Reading a table of crystals that contain nickel: shear modulus, formation energy and bulk modulus

For this exercise we take 12 crystals that contain nickel and tabulate their shear modulus, formation energy and bulk modulus. Every value was calculated with PBE, using the unnamed plane-wave code.

| crystal | structure | shear modulus (GPa) | formation energy (eV/atom) | bulk modulus (GPa) |
|---|---|---|---|---|
| Cd3Ni3Au2 | Pmmm | 41 | 0.00 | 117.9 |
| Ni2AuSn | P4_2/mmc | 29 | -0.05 | 142.6 |
| Ni3PtGe4 | Pm | 60 | -0.34 | 135.4 |
| Zn2NiPt | Pmmm | 63 | -0.40 | 159.0 |
| Al8Fe4Co3Ni | Pm-3m | 121 | -0.48 | 177.9 |
| NiPtSiGe | Pmc2_1 | 69 | -0.48 | 155.1 |
| HfCoNiSi2 | I-4m2 | 89 | -0.73 | 177.5 |
| Al5NiPt2Ru2 | P4mm | 82 | -0.79 | 185.9 |
| Zr2Ni2PtRuSi4 | C222 | 84 | -0.83 | 179.4 |
| Ti2NiIrSi2 | P2_1/m | 98 | -0.90 | 188.5 |
| Zn2NiO3 | P-3m1 | 63 | -1.03 | 173.3 |
| HfNiO3 | R-3 | 65 | -2.21 | 160.0 |

The bulk modulus and the formation energy broadly move in opposite directions: the crystals with a higher bulk modulus are, for the most part, those with a lower formation energy. Compare Al5NiPt2Ru2 with HfNiO3: Al5NiPt2Ru2 has the higher bulk modulus, 185.9 GPa as against 160.0 GPa, and yet its formation energy (-0.79 eV/atom) is higher than that of HfNiO3 (-2.21 eV/atom). No crystal in the table exceeds the formation energy of Cd3Ni3Au2, which is 0.00 eV/atom, and none falls below that of HfNiO3, which is -2.21 eV/atom.